This table holds calculated values of the volume per atom, maximum zone-centre phonon frequency without LO shift, formation energy and minimum optical phonon frequency for 8 crystals of space group Cm. The calculations were done in UPET 0.3.1 at the PET-OMat-S+D3(BJ) level.

```
crystal      volume per atom (Å³)  max. phonon at Γ, no LO shift (cm⁻¹)  formation energy (eV/atom)  min. optical phonon at Γ (cm⁻¹)
AlGaIn3Sb5                   32.4                                   302                       -0.04                               34
Sb6Te8Se                     31.1                                   163                       -0.14                               40
Ga2In4As3P3                  25.1                                   332                       -0.21                               39
In4BSb2P3                    25.1                                   647                        0.07                              -97
AsPN2Cl4                     23.6                                  1080                       -0.52                               36
As4Se3S3                     22.0                                   329                       -0.16                               55
Mo2TeSeS2                    19.4                                   432                       -0.73                              110
SiGeSnN4                     10.5                                   814                       -0.28                              105
```

There is a general tendency for the volume per atom to be smaller in crystals whose minimum optical phonon frequency is higher. An exception appears with Sb6Te8Se and AsPN2Cl4. The volume per atom of Sb6Te8Se is larger (31.1 Å³, against 23.6 Å³ for AsPN2Cl4), even though Sb6Te8Se has the higher minimum optical phonon frequency (40 cm⁻¹, against 36 cm⁻¹). For the 3 crystals that contain antimony, the mean volume per atom comes to 29.5 Å³. The remaining crystals average 20.1 Å³. The volume per atom ranges from 10.5 Å³ for SiGeSnN4 up to 32.4 Å³ for AlGaIn3Sb5. The negative values in the phonon table should not be read literally. They represent imaginary frequencies, which signal that this form of the structure is not stable.